## Crystals of space group Pm-3m: density of states near the Fermi level, volume per atom and formation energy from calculations

What you see in the table are the density of states near the Fermi level, volume per atom and formation energy of 9 crystals of space group Pm-3m, calculated with WC using SIESTA.

```json
[
  {"crystal": "Ti3AlGe", "DOS within 0.2 eV of the Fermi level (states/eV per atom)": 0.95, "volume per atom (Å³)": 20.0, "formation energy (eV/atom)": 0.2602},
  {"crystal": "HfV3N4", "DOS within 0.2 eV of the Fermi level (states/eV per atom)": 0.82, "volume per atom (Å³)": 9.4, "formation energy (eV/atom)": -1.5368},
  {"crystal": "Ti3AlSi", "DOS within 0.2 eV of the Fermi level (states/eV per atom)": 0.82, "volume per atom (Å³)": 19.0, "formation energy (eV/atom)": 0.1199},
  {"crystal": "Ti3AlC", "DOS within 0.2 eV of the Fermi level (states/eV per atom)": 0.58, "volume per atom (Å³)": 14.3, "formation energy (eV/atom)": -0.6598},
  {"crystal": "HfNb3N4", "DOS within 0.2 eV of the Fermi level (states/eV per atom)": 0.46, "volume per atom (Å³)": 10.8, "formation energy (eV/atom)": -1.5895},
  {"crystal": "Ti3NbN4", "DOS within 0.2 eV of the Fermi level (states/eV per atom)": 0.43, "volume per atom (Å³)": 9.8, "formation energy (eV/atom)": -1.9568},
  {"crystal": "HfTi3N4", "DOS within 0.2 eV of the Fermi level (states/eV per atom)": 0.42, "volume per atom (Å³)": 10.0, "formation energy (eV/atom)": -2.1699},
  {"crystal": "Zr3HfN4", "DOS within 0.2 eV of the Fermi level (states/eV per atom)": 0.32, "volume per atom (Å³)": 11.8, "formation energy (eV/atom)": -2.1891},
  {"crystal": "HfIn3N4", "DOS within 0.2 eV of the Fermi level (states/eV per atom)": 0.26, "volume per atom (Å³)": 13.0, "formation energy (eV/atom)": -0.4224}
]
```

The volume per atom spans from 9.4 Å³ for HfV3N4 up to 20.0 Å³ for Ti3AlGe. As a rough pattern, crystals with a higher formation energy also tend to have a larger volume per atom, though not every pair follows it. HfV3N4 and Zr3HfN4 go against the trend. HfV3N4 has the higher formation energy of the two (-1.5368 eV/atom versus -2.1891 eV/atom), but its volume per atom of 9.4 Å³ is smaller than the 11.8 Å³ we get for Zr3HfN4. In the series Ti3AlC 14.3 Å³, Ti3AlSi 19.0 Å³, Ti3AlGe 20.0 Å³ we swap one element for the next one down its group, and each swap raises the volume per atom.